## Computed minimum direct gaps for crystals that contain scandium

Here are the calculated minimum direct gaps of 9 crystals that contain scandium. Method: WC, run in FLEUR. The relaxed structures come from PBE. The column with mean atomic mass needs no calculation. The formula fixes it.

```
crystal           minimum direct gap (eV)  mean atomic mass (u)
Sc2InN3 (I4/mmm)                    0.531                    41
Sc3AlGaN5 (Imm2)                    1.027                    30
Sc3InN4 (Pmmm)                      0.684                    38
Sc2O3 (R-3c)                        4.218                    28
ScAl2GaO6 (R3)                      4.123                    26
ScGaN2 (P3m1)                       2.106                    36
Sc3GaN4 (P4/mmm)                    0.211                    33
Sc2O3 (P-3m1)                       3.826                    28
YSc2InN4 (P2/m)                     0.753                    44
```

- The largest minimum direct gap is found for Sc2O3 (R-3c) (4.218 eV), the smallest minimum direct gap for Sc3GaN4 (0.211 eV).
- Crystals with a higher mean atomic mass mostly have a smaller minimum direct gap.
- Not all crystals follow this. YSc2InN4 has a higher mean atomic mass than Sc3GaN4, 44 u against 33 u. Its minimum direct gap, 0.753 eV, is still larger than the 0.211 eV of Sc3GaN4.
- The 3 crystals that contain oxygen have a mean minimum direct gap of 4.056 eV. For the others, the mean is 0.885 eV.